Overview of outward shift of the neighbours, maximum shift of a host atom and gap between filled and empty levels in point defects in crystals that contain tin

This table collects calculated outward shift of the neighbours, maximum shift of a host atom and gap between filled and empty levels for 17 point defects in crystals that contain tin. The calculations used r2SCAN+rVV10 and were carried out in the unnamed plane-wave code.

| crystal | crystal structure | defect | mean outward shift of neighbours (Å) | max. shift of a host atom (Å) | gap between filled and empty levels (eV) |
|---|---|---|---|---|---|
| Si4Ge5Sn | I-4m2 | Ge vacancy (site 1 of 3), cell of 29 atoms | -0.635 | 2.41 | 0.00 |
| Ge7SnSe7S | Pm | Se vacancy (site 4 of 7), cell of 31 atoms | 0.133 | 0.93 | 0.82 |
| Ge2SnSb6Te9S3 | Cm | Te vacancy (site 6 of 6), cell of 41 atoms | -0.296 | 0.58 | 0.00 |
| CdSn5S6 | Pm | Sn vacancy (site 4 of 5), cell of 23 atoms | 0.153 | 0.53 | 0.00 |
| SnC | P6_3mc | Sn-on-C antisite (site 1 of 3), cell of 48 atoms | 0.333 | 0.53 | 0.00 |
| Ti2SnPb3O9 | Cm | Pb vacancy (3-fold site), cell of 44 atoms | 0.134 | 0.47 | 0.76 |
| Si3Ge5Sn2 | Imm2 | Si vacancy (site 1 of 2), cell of 29 atoms | -0.382 | 0.43 | 0.00 |
| Ge4SnTe4Se | R3m | Te-on-Ge antisite (site 3 of 4), cell of 30 atoms | 0.237 | 0.41 | 0.00 |
| ZrHf2Si4SnO16 | Immm | Hf-on-Si antisite (site 2 of 2), cell of 24 atoms | 0.203 | 0.39 | 3.11 |
| SnPb3Se4 | Pmn2_1 | Pb-on-Se antisite (site 3 of 3), cell of 32 atoms | 0.056 | 0.34 | 0.00 |
| CuAgHgSnTe4 | I-4 | Hg vacancy, cell of 31 atoms | -0.268 | 0.29 | 0.00 |
| CdSiSnO5 | C2/c | Si-on-Sn antisite, cell of 48 atoms | -0.217 | 0.27 | 2.77 |
| Ge3SnSe2S2 | Pm | Ge-on-Se antisite (site 1 of 3), cell of 32 atoms | -0.025 | 0.25 | 0.11 |
| PtSnS4 | P2/m | S-on-Pt antisite, cell of 24 atoms | 0.078 | 0.23 | 1.09 |
| Si9Sn | R3m | Sn-on-Si antisite (site 1 of 9), cell of 30 atoms | 0.173 | 0.22 | 0.03 |
| Zr2TiSnN4Cl4 | Fmm2 | Ti-on-Zr antisite, cell of 36 atoms | -0.053 | 0.19 | 1.69 |
| Sn2SeS | Pmn2_1 | S-on-Se antisite, cell of 32 atoms | -0.081 | 0.09 | 0.95 |

No consistent trend links the outward shift of the neighbours to the gap between filled and empty levels across these crystals. Across the table, the Sn-on-C antisite in SnC is at the top end of the outward shift of the neighbours range with 0.333 Å, and the Ge vacancy in Si4Ge5Sn is at the bottom end with -0.635 Å.